# Density, mean nearest-neighbour distance and band gap across a set of crystals of space group C2/m

None of the values in this table are measured. The density, mean nearest-neighbour distance and band gap of these 11 crystals of space group C2/m come from AM05 calculations carried out in SIESTA. The mean atomic mass follows from the formula of each crystal and was not calculated.

```
crystal    density (g/cm³)  mean nearest-neighbour distance (Å)  mean atomic mass (u)  band gap (eV)
Si3GeO8               4.74                                1.785                    24            3.4
HfSi3O8               6.04                                1.812                    33            3.3
ScTaO4                5.89                                1.934                    48            3.5
YTaO4                 6.11                                1.968                    56            3.7
AlFeBi2O6             8.99                                1.994                    60            0.0
Co3Cu2                9.46                                2.434                    61            0.0
TaNb3C2N2             9.85                                2.182                    64            0.0
LaTaO4                6.41                                1.997                    64            3.6
ZrTaN2               11.27                                2.206                    75            0.0
Hf5P5O2               9.29                                2.331                    90            0.0
TlBiSeS               7.66                                2.963                   131            0.3
```

On the whole, mean nearest-neighbour distance and mean atomic mass move in the same direction here. Crystals with a larger mean nearest-neighbour distance mostly show a higher mean atomic mass. Co3Cu2 and ZrTaN2 run against this: Co3Cu2 has the larger mean nearest-neighbour distance (2.434 Å against 2.206 Å), yet its mean atomic mass is lower (61 u against 75 u). Of all the crystals listed, TlBiSeS has the largest mean nearest-neighbour distance (2.963 Å) and Si3GeO8 the smallest (1.785 Å). Keep in mind that such calculations say nothing about whether every one of these crystals can actually be made, and some are known only on paper.